For 17 crystals that contain tin the table gives volume per atom, elastic constant C44, density and Young's modulus, each value calculated at the MACE-MPA-0 level with MACE.

| crystal | structure | volume per atom (Å³) | C44 (GPa) | density (g/cm³) | Young's modulus (GPa) |
|---|---|---|---|---|---|
| ZnBeSn2As4 | I-42m | 24.415 | 36.20 | 5.199 | 74 |
| SnSbO4 | I-4m2 | 14.928 | 14.79 | 5.645 | 82 |
| NiAu2PdSn4 | P-3m1 | 21.282 | 34.17 | 10.084 | 74 |
| In2CuSn3 | P6_3/mmc | 26.300 | 13.82 | 6.833 | 30 |
| Cd2SiSnO6 | Fm-3m | 11.074 | 11.49 | 7.012 | 76 |
| MnCoSn2 | P6/mmm | 17.874 | 61.70 | 8.159 | 162 |
| CoNi3Cu2Sn6 | P-3m1 | 18.017 | 53.47 | 8.252 | 101 |
| Ni2AuSn | P4/mmm | 14.845 | 69.50 | 12.110 | 117 |
| AgPd2Sn | P4/mmm | 17.502 | 38.85 | 10.423 | 94 |
| Sn3N4 | Fd-3m | 13.269 | 101.05 | 7.368 | 203 |
| ZrCo2Sn | Heusler | 15.355 | 94.69 | 8.862 | 167 |
| SnPb2S3 | P-3m1 | 26.486 | 36.21 | 6.576 | 62 |
| KGdSn2O6 | P4/mmm | 13.528 | 75.00 | 6.503 | 214 |
| RbLaSn2O6 | P4/mmm | 13.990 | 77.31 | 6.620 | 210 |
| Ca8ZnSnO10 | R-3m | 13.972 | 49.95 | 3.950 | 134 |
| Be2GeSnSb4 | I-4 | 27.243 | 32.88 | 5.306 | 65 |
| CoRuSn2 | P6/mmm | 18.475 | 58.02 | 8.930 | 150 |

Looking across the table, a higher Young's modulus tends to come with a higher elastic constant C44. The tendency does not hold for every pair. SnSbO4 has the higher Young's modulus (82 GPa against 62 GPa for SnPb2S3), yet its elastic constant C44 of 14.79 GPa is lower than that of SnPb2S3, at 36.21 GPa.